**A comparison of outward shift of the neighbours and maximum gap near the Fermi level across point defects in crystals that contain antimony**

Listed below are the outward shift of the neighbours and maximum gap near the Fermi level of 9 point defects in crystals that contain antimony, each of them calculated at the r2SCAN+D3(BJ) level with VASP 6.6.1.

| crystal | crystal structure | defect | mean outward shift of neighbours (Å) | max. gap near the Fermi level (eV) |
|---|---|---|---|---|
| Sb4Te3Se3 | P1 | Te-on-Se antisite (site 2 of 3), cell of 30 atoms | 0.04 | 0.24 |
| Sb4Se3S3 | Pm | S vacancy (site 2 of 6), cell of 39 atoms | -0.20 | 1.00 |
| Sb6Te6Se2S | Cm | Sb-on-Te antisite (site 1 of 4), cell of 30 atoms | -0.10 | 0.43 |
| SbSeI | Pnma | Se vacancy, cell of 23 atoms | -0.18 | 1.59 |
| BiSb5Te9 | Cm | Sb vacancy (site 5 of 5), cell of 29 atoms | 0.00 | 0.57 |
| BiSb3Te6 | R3m | Sb vacancy (site 2 of 3), cell of 29 atoms | -0.01 | 0.41 |
| SbSI | Pnma | Sb-on-S antisite, cell of 24 atoms | 0.08 | 0.90 |
| Sb8Se5S7 | Pm | Se vacancy (site 3 of 5), cell of 39 atoms | -0.22 | 1.12 |
| Sc2Sb4Te3Se6 | Cm | Sc vacancy (next to 6 Se), cell of 29 atoms | 0.18 | 0.35 |

Broadly speaking, the outward shift of the neighbours falls as the maximum gap near the Fermi level rises in this set, so that crystals with a larger maximum gap near the Fermi level mostly show a smaller outward shift of the neighbours. An exception can be seen in the Sb-on-S antisite in SbSI compared with the Sb vacancy in BiSb3Te6, since the Sb-on-S antisite in SbSI has a larger maximum gap near the Fermi level (0.90 eV as opposed to 0.41 eV) but a larger outward shift of the neighbours (0.08 Å as opposed to -0.01 Å). The mean outward shift of the neighbours is 0.02 Å among the 5 crystals that contain tellurium and -0.13 Å among those that do not.